The following table collects the calculated minimum direct gaps of 15 crystals that contain molybdenum. The calculations were carried out in GPAW at the HSE06@PBE level. The geometries on which these values rest were obtained by relaxation with PBEsol. Unlike the other columns, the mean atomic mass is obtained from the formula and not from calculation. Calculations of this kind do not establish whether all of these crystals can be made. Some of them exist only on paper.

\begin{tabular}{lrr}
\hline
crystal & mean atomic mass (u) & minimum direct gap (eV) \\
\hline
HfMo2O8 (C2/c) & 45 & 4.723 \\
Ca2ZnMoO6 (I4/m) & 34 & 4.205 \\
MoTeO6 (P4/mbm) & 40 & 1.946 \\
CaHfMoO6 (P312) & 46 & 4.676 \\
AuMo2SbO8 (P2) & 53 & 2.043 \\
Na2MoO4 (spinel) & 29 & 6.332 \\
HfMoO5 (Pm) & 51 & 2.446 \\
W3MoO12 (Pmm2) & 52 & 2.009 \\
CaMoO4 (I4\_1/a) & 33 & 5.216 \\
W3MoO12 (P4) & 52 & 2.355 \\
CsMo2BO8 (P-3m1) & 39 & 5.201 \\
MoSnPbO6 (P312) & 58 & 2.022 \\
WMoO6 (P4/n) & 47 & 2.506 \\
SrMoO4 (I4\_1/a) & 41 & 5.559 \\
HfMoO5 (C2) & 51 & 3.695 \\
\hline
\end{tabular}

A higher mean atomic mass goes, as a rule, with a smaller minimum direct gap. An exception is HfMoO5 (C2) compared with MoTeO6. Although HfMoO5 (C2) has the higher mean atomic mass, 51 u against 40 u, its minimum direct gap of 3.695 eV is larger than the 1.946 eV of MoTeO6. The minimum direct gap ranges from 1.946 eV for MoTeO6 to 6.332 eV for Na2MoO4. The mean minimum direct gap is 2.290 eV over the 3 crystals that contain tungsten and 4.005 eV over the remaining ones.